Crystals of space group R-3m and their calculated Poisson's ratio and elastic constant C33

This table contains the Poisson's ratio and elastic constant C33 of 13 crystals of space group R-3m. All values were obtained from calculations with SevenNet-l3i5 in SevenNet.

| crystal | Poisson's ratio | C33 (GPa) |
|---|---|---|
| KInSe2 | 0.3023 | 55.1 |
| FeNi2Pt | 0.3238 | 325.7 |
| Sn2SeO3 | 0.2820 | 143.5 |
| Cs2Pb3Bi | 0.3621 | 40.9 |
| AuPt | 0.4026 | 253.6 |
| AlCuSe2 | 0.3676 | 218.1 |
| SrSnF4 | 0.3264 | 95.8 |
| LiAu3O2 | 0.4281 | 73.4 |
| SrZnO2 | 0.3873 | 191.3 |
| RbBiO2 | 0.2913 | 97.6 |
| Sc2GeTe2Se2 | 0.2798 | 11.4 |
| ScAgO2 | 0.3785 | 310.8 |
| Mg3ZnO4 | 0.2656 | 283.3 |

Of the crystals in the table, LiAu3O2 has the highest Poisson's ratio (0.4281) and Mg3ZnO4 the lowest (0.2656). No clear connection between the Poisson's ratio and the elastic constant C33 can be discerned in these data.